### Crystals that contain antimony and their longitudinal speed of sound, shear modulus, volume per atom and elastic constant C33

The longitudinal speed of sound, shear modulus, volume per atom and elastic constant C33 of 10 crystals that contain antimony are given below. Each value is a calculated result. The calculations used CHGNet 0.3.0 in the chgnet package.

```
crystal    structure  longitudinal speed of sound (km/s)  shear modulus (GPa)  volume per atom (Å³)  C33 (GPa)
Li2NbSbO6        R-3                               6.733                   70                  11.0        199
FeSbO4        I4_1md                               6.008                   58                  11.5        282
Fe3SbO7          R3m                               5.103                   23                  13.4         87
KSbO3            R-3                               4.961                   27                  16.1         89
NaSbO3           R-3                               4.481                   25                  13.6         77
AgSn2SbO6         R3                               4.204                   25                  15.1        102
Hf2AgSbO6         R3                               4.145                   29                  15.2        114
FeSbO3           R3c                               4.113                   23                  12.9         87
AlSb        wurtzite                               3.777                    8                  30.0         75
GaSb        wurtzite                               2.573                    7                  29.8         66
```

The highest elastic constant C33 belongs to FeSbO4, with 282 GPa. The lowest belongs to GaSb, with 66 GPa. The elastic constant C33 mostly grows with the shear modulus. A few crystals may break this pattern. NaSbO3 and Fe3SbO7 go against this tendency. NaSbO3 has the higher shear modulus, 25 GPa against 23 GPa. Yet its elastic constant C33 is lower, 77 GPa against 87 GPa.